# Calculated minimum direct gap, formation energy and volume per atom for crystals that contain sulfur

We calculated the minimum direct gap, formation energy and volume per atom of 12 crystals that contain sulfur with r2SCAN in VASP 6.6.1, and the table collects the results. Only the mean atomic mass is taken from the formula. The other values are calculated. Some of the crystals here exist only on paper. Calculations of this type do not decide whether they can be made.

```json
[
  {"crystal": "Sn2Pb3S5", "structure": "C2/m", "minimum direct gap (eV)": 0.2, "formation energy (eV/atom)": -0.560, "mean atomic mass (u)": 101.9, "volume per atom (Å³)": 25.84},
  {"crystal": "In4TeSeS2", "structure": "Fmm2", "minimum direct gap (eV)": 0.2, "formation energy (eV/atom)": -0.504, "mean atomic mass (u)": 91.2, "volume per atom (Å³)": 28.78},
  {"crystal": "Cd5TeSe2S2", "structure": "I-4m2", "minimum direct gap (eV)": 0.9, "formation energy (eV/atom)": -0.716, "mean atomic mass (u)": 91.2, "volume per atom (Å³)": 28.62},
  {"crystal": "Zr2HfPb3S9", "structure": "Cmmm", "minimum direct gap (eV)": 1.3, "formation energy (eV/atom)": -1.164, "mean atomic mass (u)": 84.7, "volume per atom (Å³)": 25.22},
  {"crystal": "Zn3Cd2Se4S", "structure": "R3m", "minimum direct gap (eV)": 1.3, "formation energy (eV/atom)": -0.805, "mean atomic mass (u)": 76.9, "volume per atom (Å³)": 24.43},
  {"crystal": "CdSbS2Br", "structure": "C2/m", "minimum direct gap (eV)": 1.9, "formation energy (eV/atom)": -0.677, "mean atomic mass (u)": 75.6, "volume per atom (Å³)": 25.22},
  {"crystal": "TaSN", "structure": "C2/m", "minimum direct gap (eV)": 1.9, "formation energy (eV/atom)": -0.996, "mean atomic mass (u)": 75.7, "volume per atom (Å³)": 19.52},
  {"crystal": "Mg4CdS5", "structure": "R3m", "minimum direct gap (eV)": 2.8, "formation energy (eV/atom)": -1.479, "mean atomic mass (u)": 37.0, "volume per atom (Å³)": 23.15},
  {"crystal": "Mg3ZnS4", "structure": "P-43m", "minimum direct gap (eV)": 3.6, "formation energy (eV/atom)": -1.476, "mean atomic mass (u)": 33.3, "volume per atom (Å³)": 21.80},
  {"crystal": "Hf2Si2SO7", "structure": "Cm", "minimum direct gap (eV)": 4.2, "formation energy (eV/atom)": -3.085, "mean atomic mass (u)": 46.4, "volume per atom (Å³)": 12.05},
  {"crystal": "MgS", "structure": "NiAs type", "minimum direct gap (eV)": 4.5, "formation energy (eV/atom)": -1.653, "mean atomic mass (u)": 28.2, "volume per atom (Å³)": 17.58},
  {"crystal": "NaHSO4", "structure": "P2_1/c", "minimum direct gap (eV)": 6.5, "formation energy (eV/atom)": -1.658, "mean atomic mass (u)": 17.2, "volume per atom (Å³)": 11.59}
]
```

The 3 crystals that contain selenium have a mean minimum direct gap of 0.8 eV, the others one of 3.0 eV. The minimum direct gap and the mean atomic mass tend to move in opposite directions: a larger minimum direct gap usually means a lower mean atomic mass. The tendency does not hold for Hf2Si2SO7 and Mg4CdS5. Although Hf2Si2SO7 has the larger minimum direct gap, 4.2 eV compared with 2.8 eV, its mean atomic mass of 46.4 u is higher than the 37.0 u of Mg4CdS5.